**Computed volume per atom, density and basal-plane lattice thermal conductivity at 300 K of selected crystals of space group I-4**

Below are the volume per atom, density and basal-plane lattice thermal conductivity at 300 K of 8 crystals of space group I-4. All values were calculated with PET-OMAD-S in UPET.

| crystal | volume per atom (Å³) | density (g/cm³) | basal-plane lattice thermal conductivity at 300 K (W/(m K)) |
|---|---|---|---|
| BNO4 | 8.1 | 3.0 | 75.9 |
| MgGa2GeN4 | 11.5 | 5.3 | 72.6 |
| BAsO4 | 11.6 | 3.6 | 47.0 |
| Al2GaInN4 | 11.8 | 5.2 | 52.2 |
| ZnCu2GeS4 | 18.2 | 4.5 | 9.6 |
| ZnCu2PbS4 | 20.1 | 5.4 | 6.0 |
| Si9Sn | 21.2 | 2.9 | 23.3 |
| ZnCu2GeTe4 | 26.8 | 6.0 | 8.5 |

The volume per atom ranges from 8.1 Å³ for BNO4 to 26.8 Å³ for ZnCu2GeTe4. The basal-plane lattice thermal conductivity at 300 K and the volume per atom tend to move in opposite directions: a higher basal-plane lattice thermal conductivity at 300 K usually goes with a smaller volume per atom. Compared with BAsO4, Al2GaInN4 has a higher basal-plane lattice thermal conductivity at 300 K (52.2 W/(m K) against 47.0 W/(m K)) but a larger volume per atom (11.8 Å³ against 11.6 Å³), which runs against the trend. Taking the 3 crystals that contain nitrogen separately, their mean volume per atom is 10.5 Å³, compared with 19.6 Å³ for the remaining crystals.